**Crystals with the antifluorite structure with their calculated elastic constant C11, lattice parameter a and Debye temperature**

Below are 9 crystals with the antifluorite structure with their elastic constant C11, lattice parameter a and Debye temperature. The values come from SevenNet-0 calculations run in SevenNet 0.13.0.

<table>
<tr><th>crystal</th><th>C11 (GPa)</th><th>a (Å)</th><th>elastic Debye temperature (K)</th></tr>
<tr><td>In2Cd</td><td>43</td><td>6.99</td><td>98.9</td></tr>
<tr><td>Mg2Pb</td><td>47</td><td>6.92</td><td>179.7</td></tr>
<tr><td>Mg2Sb</td><td>48</td><td>6.88</td><td>193.4</td></tr>
<tr><td>Mg2Sn</td><td>53</td><td>6.82</td><td>232.0</td></tr>
<tr><td>In2Au</td><td>60</td><td>6.69</td><td>110.1</td></tr>
<tr><td>Al2Au</td><td>126</td><td>6.06</td><td>198.3</td></tr>
<tr><td>Al2Cu</td><td>146</td><td>5.77</td><td>368.3</td></tr>
<tr><td>Fe2Ni</td><td>138</td><td>5.43</td><td>246.8</td></tr>
<tr><td>Co2P</td><td>281</td><td>5.17</td><td>415.6</td></tr>
</table>

At one end of the Debye temperature column stands Co2P with 415.6 K. At the other end stands In2Cd with 98.9 K. The Debye temperature mostly follows the elastic constant C11. A higher elastic constant C11 usually comes with a higher Debye temperature. Compare In2Au with Mg2Sb. With 60 GPa against 48 GPa, In2Au has the higher elastic constant C11. Its Debye temperature, however, is lower, at 110.1 K against 193.4 K.